# Table of band gap and lattice parameter a for crystals of space group P2/m

For 7 crystals of space group P2/m, the table gives the band gap and lattice parameter a as calculated with vdW-DF-C09 in SIESTA. The column of mean atomic mass comes from the formula, not from the calculations.

```
crystal     band gap (eV)  mean atomic mass (u)  a (Å)
ZrHf2SnSe8            0.0                 99.89   6.57
ScAlCu2O4             2.1                 32.88   5.27
ScGaCu2O4             1.5                 38.22   5.36
BaZrAl4Si4            0.0                 44.88   6.86
ScInCu2O4             1.3                 43.86   5.66
ZrHfSe4               0.2                 97.60   6.07
FeNiPd2               0.0                 81.84   4.51
```

In general, the mean atomic mass is lower for crystals whose band gap is larger. Against this tendency, ZrHfSe4 has a larger band gap than BaZrAl4Si4 (0.2 eV and 0.0 eV) and still a higher mean atomic mass (97.60 u and 44.88 u). In the series ScAlCu2O4 2.1 eV, ScGaCu2O4 1.5 eV, ScInCu2O4 1.3 eV, one element moves down its group and the band gap decreases at each step.